### Calculated formation energy and longitudinal speed of sound for crystals that contain magnesium

For 17 crystals that contain magnesium, the table gives the formation energy and longitudinal speed of sound. These values come from calculations with SevenNet-l3i5, carried out in SevenNet.

\begin{tabular}{lrr}
\hline
crystal & formation energy (eV/atom) & longitudinal speed of sound (km/s) \\
\hline
CaMgGe (half-Heusler) & -0.50 & 5.38 \\
Mg2ZnCd3Te6 (P31m) & -0.60 & 3.29 \\
Mg2Pt (P6\_222) & -0.67 & 3.84 \\
MgCd2SeS2 (P3m1) & -0.87 & 4.12 \\
MgZnCd4O6 (Cm) & -1.35 & 4.90 \\
Ca2MgCd2HgO6 (Cm) & -1.75 & 4.71 \\
Mg2Zn3CdO6 (Cm) & -1.75 & 5.86 \\
MgGe2O5 (Cmcm) & -1.87 & 7.39 \\
Mg2Ga3InO8 (R-3m) & -2.04 & 6.77 \\
MgZn2SiO5 (P4/nmm) & -2.10 & 7.06 \\
Mg2TiSn3O10 (Cm) & -2.14 & 6.60 \\
Mg2SiSnO6 (Cm) & -2.28 & 5.96 \\
Mg4Si2GeSnO12 (P1) & -2.38 & 6.16 \\
MgTiGeO5 (Amm2) & -2.41 & 7.79 \\
Mg2Ti3SnO10 (Cm) & -2.70 & 7.62 \\
MgZnF4 (I4\_1md) & -2.96 & 6.18 \\
LiMgF3 (cubic perovskite) & -3.14 & 6.91 \\
\hline
\end{tabular}

Of all the crystals listed, MgTiGeO5 has the highest longitudinal speed of sound (7.79 km/s) and Mg2ZnCd3Te6 the lowest (3.29 km/s). There is an inverse tendency here: a higher formation energy usually comes with a lower longitudinal speed of sound. The tendency does not always hold. For MgGe2O5 the formation energy is -1.87 eV/atom, for Mg4Si2GeSnO12 it is -2.38 eV/atom. The longitudinal speed of sound of MgGe2O5 is 7.39 km/s, which is higher than the 6.16 km/s of Mg4Si2GeSnO12. Likewise, when we compare MgZn2SiO5 with MgZnF4, MgZn2SiO5 has the higher formation energy of the two, at -2.10 eV/atom versus -2.96 eV/atom, whereas its longitudinal speed of sound, 7.06 km/s, is higher than that of MgZnF4, which is 6.18 km/s. Averaged over the 5 crystals that contain cadmium, the longitudinal speed of sound comes to 4.58 km/s. For the remaining crystals the mean is 6.47 km/s.